Calculations with VASP at the rev-vdW-DF2 level furnish the defect formation energy, outward shift of the neighbours and maximum shift of a host atom of the 9 point defects in crystals that contain iodine collected in the following table.

| crystal | crystal structure | defect | defect formation energy (eV) | mean outward shift of neighbours (Å) | max. shift of a host atom (Å) |
|---|---|---|---|---|---|
| FeI2 | CdI2 type | Fe vacancy, cell of 23 atoms | -1.2 | 0.01 | 0.057 |
| NiIBr | R3m | I-on-Br antisite, cell of 24 atoms | 0.3 | 0.04 | 0.063 |
| Ge3I4Br2 | P-3m1 | Ge vacancy (next to 6 Br), cell of 35 atoms | 2.3 | 0.06 | 0.169 |
| FeI3 | P6_3/mcm | Fe vacancy, cell of 23 atoms | 0.7 | 0.13 | 0.227 |
| SbSI | Pnma | S vacancy, cell of 23 atoms | 1.6 | -0.15 | 0.462 |
| Mg3ICl5 | P31m | Mg-on-Cl antisite (site 1 of 2), cell of 27 atoms | 5.5 | -0.40 | 0.471 |
| BiI | C2/m | I vacancy (site 1 of 2), cell of 23 atoms | 1.3 | -0.40 | 0.484 |
| MoAsI | P6_3mc | I-on-Mo antisite, cell of 24 atoms | 2.1 | 0.30 | 0.979 |
| BiSI | Pnma | Bi vacancy, cell of 23 atoms | 3.1 | -0.99 | 2.193 |

The maximum shift of a host atom ranges from 0.057 Å for the Fe vacancy in FeI2 to 2.193 Å for the Bi vacancy in BiSI. A higher defect formation energy tends to accompany a larger maximum shift of a host atom in this table. Compare the Ge vacancy in Ge3I4Br2 with the I vacancy in BiI: the defect formation energy is higher for the Ge vacancy in Ge3I4Br2 (2.3 eV, against 1.3 eV), whereas the maximum shift of a host atom is smaller (0.169 Å, against 0.484 Å). In what follows the defects carry no charge, and the pure elements serve as the reference for atoms added or removed.